**The maximum shift of a host atom and outward shift of the neighbours of point defects in crystals that contain germanium**

Calculations with Tersoff in LAMMPS provided the maximum shift of a host atom and outward shift of the neighbours of 9 point defects in crystals that contain germanium, which are listed in the table below.

| crystal | crystal structure | defect | max. shift of a host atom (Å) | mean outward shift of neighbours (Å) |
|---|---|---|---|---|
| SiGe | Cm | Ge-on-Si antisite (site 2 of 6), cell of 36 atoms | 0.035 | 0.0 |
| SiGe2 | P3m1 | Ge-on-Si antisite (site 4 of 4), cell of 48 atoms | 0.037 | 0.0 |
| Si3Ge2 | R-3m | Ge vacancy (next to 4 Ge), cell of 29 atoms | 0.097 | 0.1 |
| SiGe3 | P2_1/m | Ge vacancy (site 3 of 3), cell of 31 atoms | 0.111 | 0.1 |
| SiGe6 | C2/m | Ge vacancy (site 5 of 6), cell of 41 atoms | 0.139 | 0.1 |
| Si3Ge5 | Cm | Ge vacancy (site 1 of 5), cell of 31 atoms | 0.175 | 0.1 |
| Si15Ge | Amm2 | Si vacancy (site 7 of 8), cell of 31 atoms | 0.202 | 0.2 |
| Si2Ge | Cm | Si vacancy (site 1 of 8), cell of 23 atoms | 0.229 | 0.1 |
| Si5Ge3 | Pmm2 | Ge vacancy (site 1 of 2), +1.5% biaxial strain in the (001) plane, cell of 31 atoms | 0.234 | 0.2 |

The table shows a tendency for the outward shift of the neighbours to be larger in crystals whose maximum shift of a host atom is larger. The trend does not hold for the Si vacancy in Si2Ge and the Si vacancy in Si15Ge. Although the maximum shift of a host atom of the Si vacancy in Si2Ge is larger, at 0.229 Å compared with 0.202 Å, its outward shift of the neighbours is smaller: 0.1 Å against 0.2 Å. Of all entries, the Ge vacancy in Si5Ge3 shows the largest maximum shift of a host atom and the Ge-on-Si antisite in SiGe the smallest, with values of 0.234 Å and 0.035 Å.